Comparison of films with (110) faces by surface energy and mean nearest-neighbour distance

Calculated values of surface energy and mean nearest-neighbour distance for 11 films with (110) faces are collected in the table. All calculations used PBEsol and were run in the unnamed code.

| crystal | crystal structure | film | surface energy (J/m²) | mean nearest-neighbour distance (Å) |
|---|---|---|---|---|
| Nb8Sn(110) | I4/mmm | 13.9 Å | 2.7 | 2.78 |
| TiAlCoRu(110) | F-43m | 8.3 Å | 2.7 | 2.46 |
| TiSi(110) | Pnma | 7.9 Å | 2.1 | 2.43 |
| Al5Co2NiIr2(110) | P2/m | 5.3 Å | 2.8 | 2.42 |
| Fe(110) | bcc | 5.9 Å | 3.0 | 2.41 |
| MnFe3(110) | P4/mmm | 7.8 Å | 3.1 | 2.38 |
| PtSi(110) | Pnma | 6.1 Å | 1.7 | 2.35 |
| Ta2CN(110) | Cmc2_1 | 8.2 Å | 3.1 | 2.14 |
| MgF2(110) | rutile | 13.1 Å | 0.7 | 1.96 |
| RuO2(110) | rutile | 9.5 Å | 1.4 | 1.91 |
| BaB6(110) | Pm-3m | 6.0 Å | 2.8 | 1.87 |

The mean nearest-neighbour distance and the surface energy show no clear relation in this table. No crystal in the table exceeds Nb8Sn(110) in mean nearest-neighbour distance, at 2.78 Å, and none falls below BaB6(110), at 1.87 Å.